For 10 crystals with the wurtzite structure, we calculated band gaps with HSEsol as implemented in VASP, and the results are collected below. Before these calculations, the crystal structures were relaxed with a different method, PBEsol. Unlike the other columns, the mean atomic mass needs no calculation, since the formula fixes it.

| crystal | mean atomic mass (u) | band gap (eV) |
|---|---|---|
| AlN | 20.5 | 5.4 |
| MgO | 20.2 | 5.0 |
| AlP | 29.0 | 2.6 |
| ZnSe | 72.2 | 2.4 |
| AlAs | 51.0 | 2.4 |
| AlSb | 74.4 | 1.6 |
| AgH | 54.4 | 1.6 |
| CdO | 64.2 | 1.0 |
| GaSb | 95.7 | 0.7 |
| TaAs | 127.9 | 0.0 |

As a rule, crystals with a larger band gap here have a lower mean atomic mass, though not every pair follows it. The tendency does not hold for ZnSe and AgH. The band gap is 2.4 eV for ZnSe and 1.6 eV for AgH, while the mean atomic mass is 72.2 u and 54.4 u respectively, so the mean atomic mass of ZnSe is higher.

In the series AlN 5.4 eV, AlP 2.6 eV, AlAs 2.4 eV, AlSb 1.6 eV, only one element changes, moving down its group, and the band gap falls at every step. At one end of the band gap range we find AlN with 5.4 eV, and at the other end TaAs with 0.0 eV.